This section collects the outward shift of the neighbours, defect formation energy and maximum shift of a host atom of 7 point defects in crystals that contain bismuth. Every value was obtained from SevenNet-0+D3(BJ) calculations carried out in SevenNet 0.13.0.

```
crystal      crystal structure                                                       defect  mean outward shift of neighbours (Å)  defect formation energy (eV)  max. shift of a host atom (Å)
LaGa2BiO6                   R3            Bi-on-Ga antisite (site 1 of 2), cell of 30 atoms                                 0.149                          3.39                           1.08
AlBiO3                     R3c                                  O vacancy, cell of 39 atoms                                 0.156                          5.53                           0.55
Bi3Te2S                  P-3m1             S-on-Bi antisite (next to 3 S), cell of 36 atoms                                -0.226                          1.24                           0.42
SrBi2O6                  P-31m                                  O vacancy, cell of 26 atoms                                 0.064                          1.72                           0.27
Bi2Sb2Se3S3                R3m   Se-on-Bi antisite (next to 3 S and 3 Se), cell of 30 atoms                                -0.144                          1.29                           0.26
BiSBr                     Pnma                           S-on-Br antisite, cell of 24 atoms                                -0.219                          1.40                           0.22
BiSbTe3                      –  Te vacancy (next to 1 Bi and 2 Sb), sheet, cell of 19 atoms                                 0.025                          0.98                           0.20
```

- Of the crystals listed, the Bi-on-Ga antisite in LaGa2BiO6 has the largest maximum shift of a host atom (1.08 Å), while the smallest maximum shift of a host atom belongs to the Te vacancy in BiSbTe3 (0.20 Å).
- In these crystals, a higher defect formation energy generally goes along with a larger maximum shift of a host atom.
- A counterexample is provided by the S-on-Br antisite in BiSBr, whose defect formation energy of 1.40 eV is higher than the 1.24 eV of the S-on-Bi antisite in Bi3Te2S, while its maximum shift of a host atom of 0.22 Å is smaller than that of the S-on-Bi antisite in Bi3Te2S, which is 0.42 Å.
- For the 3 crystals that contain oxygen, the maximum shift of a host atom averages 0.63 Å. The remaining entries average 0.28 Å.

Here the defects carry no charge, and each energy refers to exchange of atoms with the pure elements.